A table of minimum optical phonon frequency and mean nearest-neighbour distance for crystals that contain titanium

The minimum optical phonon frequency and mean nearest-neighbour distance given below for 8 crystals that contain titanium come from calculations with PBEsol in VASP.

```
crystal	min. optical phonon at Γ (cm⁻¹)	mean nearest-neighbour distance (Å)
ZrTi2SiO8 (Cmmm)	-81.5	1.8816
Ti3GeO8 (Cmmm)	-108.4	1.9206
TiSnO3 (R-3)	87.0	1.9602
Cs2TiF6 (P-3m1)	53.0	2.1554
TiTa2Si2 (P4/mbm)	99.2	2.4983
Ti2TaMo3 (Cmmm)	52.4	2.6656
TiPd (Pmma)	78.4	2.7044
TiTe2 (CdI2 type)	100.4	2.7436
```

On the whole, crystals with a larger mean nearest-neighbour distance also tend to have a higher minimum optical phonon frequency, although the trend is not without exceptions. Ti2TaMo3 and TiSnO3 go against this tendency: with a mean nearest-neighbour distance of 2.6656 Å, Ti2TaMo3 exceeds TiSnO3 (1.9602 Å) in this respect, yet its minimum optical phonon frequency, 52.4 cm⁻¹, is lower than that of TiSnO3, 87.0 cm⁻¹. The mean minimum optical phonon frequency is −34.3 cm⁻¹ among the 3 crystals that contain oxygen and 76.7 cm⁻¹ among those that do not.

Where the phonon table shows a negative frequency, this denotes an imaginary frequency, so the structure cannot be considered stable in this form.